# Results for crystals of the ReO3 type: density and volume per atom

Listed in the table are the density and volume per atom of 8 crystals of the ReO3 type, computed with SevenNet-l3i5 using the SevenNet code. The mean atomic mass was not obtained from the calculations but simply worked out from each formula.

```
crystal  density (g/cm³)  volume per atom (Å³)  mean atomic mass (u)
Cu3As               4.74                 23.26                 66.39
WO3                 6.68                 14.40                 57.96
Cu3P                4.45                 20.67                 55.40
Cu3N                6.13                 13.86                 51.16
YF3                 2.84                 21.32                 36.48
AlCl3               2.09                 26.47                 33.33
InH3                3.50                 13.97                 29.46
AlF3                2.91                 11.99                 20.99
```

Crystals with a higher mean atomic mass tend to have a higher density as well, although the trend is not strict. YF3 and InH3 are an example that does not fit. Although the mean atomic mass of YF3 is higher (36.48 u, versus 29.46 u for InH3), its density is lower (2.84 g/cm³, versus 3.50 g/cm³).

Although the atoms of YF3 are heavier than those of InH3, YF3 is the less dense crystal. This is because each atom occupies more space, 21.32 Å³ compared with 13.97 Å³. Density depends only on mass and volume per atom, so the larger volume more than makes up for the heavier atoms. WO3 stands out with the highest density in the table (6.68 g/cm³), while the lowest density belongs to AlCl3 (2.09 g/cm³).